Calculated mean nearest-neighbour distance, density and formation energy of crystals that contain niobium

The table below gathers 10 crystals that contain niobium and gives their mean nearest-neighbour distance, density and formation energy, all calculated with PBEsol in VASP.

```
crystal         structure  mean nearest-neighbour distance (Å)  density (g/cm³)  formation energy (eV/atom)
NbCu3O4             P-43m                                 1.99              4.3                      -0.941
HfNb2O6          P4_2/mnm                                 2.01              7.1                      -2.933
Nb3V2CN4             Immm                                 2.11              7.6                      -1.081
Ba2LaNbO6          P4/mmm                                 2.26              6.1                      -2.883
Ti3NbCo8            P-4m2                                 2.44              8.3                      -0.311
HfTiNb2Si4            R3m                                 2.55              6.4                      -0.404
Ti2TaNbCu4         P4/mmm                                 2.64              9.0                       0.080
TaNb3Ge4Sb2As2       I4mm                                 2.69              8.9                      -0.416
TaNbRu9W             P3m1                                 2.70             13.4                      -0.112
Ta3NbRu4           I4/mmm                                 2.70             13.9                      -0.275
```

Broadly speaking, a higher formation energy goes hand in hand with a larger mean nearest-neighbour distance in this table. NbCu3O4 and Ba2LaNbO6 go against the tendency: NbCu3O4 has the higher formation energy of the two (-0.941 eV/atom against -2.883 eV/atom), while its mean nearest-neighbour distance is smaller (1.99 Å against 2.26 Å). Another counterexample comes from Ti3NbCo8 and TaNb3Ge4Sb2As2. Although Ti3NbCo8 has a higher formation energy (-0.311 eV/atom versus -0.416 eV/atom), its mean nearest-neighbour distance is smaller than that of TaNb3Ge4Sb2As2, at 2.44 Å against 2.69 Å.